**Table of band gap and electron affinity for sheets that contain antimony**

Below are the band gap and electron affinity for 10 sheets that contain antimony. All values were calculated with r2SCAN using GPAW 26.7.0. The crystal structures were relaxed beforehand with PBEsol, a different method from the one used for these values.

```
crystal	band gap (eV)	electron affinity (eV)
SbBrO	2.1	4.80
Sb2Te3	1.0	4.00
BiSbTe3	1.1	4.20
Sb2Se3	0.8	4.75
PbSb2Te4	1.0	4.17
Sb2S3	1.4	4.08
InGeSbTe4	0.3	4.85
BaSb2Te4	1.1	4.39
SnSb2Te4	0.8	4.12
HgSbSe2S	1.1	4.93
```

Comparing the electron affinity with the band gap does not reveal any clear pattern here. Averaged over the 6 crystals that contain tellurium, the band gap is 0.9 eV, compared with 1.4 eV for the rest.